For 15 crystals with the Heusler structure the table gives maximum zone-centre phonon frequency without LO shift, elastic constant C44 and lattice parameter a, each value calculated at the PET-MAD-S 1.6 level with UPET.

```
crystal	max. phonon at Γ, no LO shift (cm⁻¹)	C44 (GPa)	a (Å)
LiIn2Bi	135.4	1	7.5251
CuAg2Sn	140.6	36	6.5421
Cu2AgSn	154.3	59	6.3047
Sr2AuP	158.6	20	7.5002
TaNbMo2	203.9	66	6.4545
NbWMo2	209.1	92	6.3862
LiIn2Ge	211.6	10	7.0392
Ti2TaW	233.8	25	6.4382
LiAg2Sn	266.5	46	6.6145
LiCdAg2	295.2	33	6.5386
LiIn2Pd	310.3	60	6.5584
AlCuRu2	321.0	142	5.9229
Li2CuSb	352.9	51	6.3142
Li2AlAg	403.0	48	6.2580
Li2ZnAl	411.7	60	6.1687
```

If you sort by lattice parameter a, the elastic constants C44 tend to drop as you go, so a larger lattice parameter a mostly goes with a lower elastic constant C44. An exception is TaNbMo2: its lattice parameter a is larger than that of Li2AlAg (6.4545 Å against 6.2580 Å), yet its elastic constant C44 is higher (66 GPa against 48 GPa).